## Data set: lattice parameter a and band gap of crystals of space group P4/nmm that contain selenium

The table below gives calculated lattice parameter a and band gap for 9 crystals of space group P4/nmm that contain selenium, obtained with PBEsol as implemented in CP2K 2026.2.

| crystal | a (Å) | band gap (eV) |
|---|---|---|
| HfGeSe | 3.7075 | 0.0 |
| SrAgSeF | 4.1529 | 1.0 |
| CsLiSe | 4.6698 | 2.3 |
| KLiSe | 4.4670 | 2.5 |
| SiSnSe | 3.6265 | 0.0 |
| HfSiSe | 3.6043 | 0.0 |
| LaCuSeO | 4.0468 | 1.5 |
| RbLiSe | 4.5866 | 2.2 |
| ZrSiSe | 3.6231 | 0.0 |

There is a broad tendency for a larger lattice parameter a to go with a larger band gap. One counter-example is SrAgSeF, whose lattice parameter a of 4.1529 Å is larger than the 4.0468 Å of LaCuSeO. Even so, its band gap is smaller, at 1.0 eV compared with 1.5 eV. The entries KLiSe 4.4670 Å, RbLiSe 4.5866 Å, CsLiSe 4.6698 Å differ in a single element, taken from successive rows of one group. Going down the group, the lattice parameter a increases each time.